Calculated maximum gap near the Fermi level and change in volume per atom of gallium-doped crystals

This table covers 9 gallium-doped crystals. For each crystal it gives the maximum gap near the Fermi level and change in volume per atom. The values come from calculations with PBEsol in the unnamed plane-wave code.

| crystal | crystal structure | defect | max. gap near the Fermi level (eV) | change in volume (%) |
|---|---|---|---|---|
| Cd2SnO4 | Pbam | Ga-doped, cell of 28 atoms | 0.262 | -0.9 |
| Si | I4_1/amd | Ga-doped, +1% biaxial strain in the (001) plane, cell of 54 atoms | 0.202 | -0.1 |
| MgGeP2 | I-42d | Ga-doped, cell of 40 atoms | 1.298 | 0.1 |
| ZnCdSi2P4 | I-4 | Ga-doped, cell of 40 atoms | 1.329 | 0.1 |
| MgPbO3 | R3c | Ga-doped, cell of 40 atoms | 0.867 | 0.3 |
| La2MgGeO6 | R-3 | Ga-doped, cell of 70 atoms | 4.425 | 0.4 |
| ScZn3AlO6 | R3m | Ga-doped, cell of 44 atoms | 1.888 | 0.6 |
| MgZn3O4 | Pm | Ga-doped, cell of 32 atoms | 1.127 | 0.8 |
| MgZnO2 | R-3m | Ga-doped, cell of 32 atoms | 1.946 | 1.6 |

Crystals with a larger maximum gap near the Fermi level mostly have a larger change in volume per atom as well. An exception is Ga-doped ZnCdSi2P4. Its maximum gap near the Fermi level of 1.329 eV is larger than the 1.127 eV of Ga-doped MgZn3O4. Its change in volume per atom of 0.1 % is smaller than the 0.8 % of Ga-doped MgZn3O4. The change in volume per atom ranges from -0.9 % for Ga-doped Cd2SnO4 to 1.6 % for Ga-doped MgZnO2.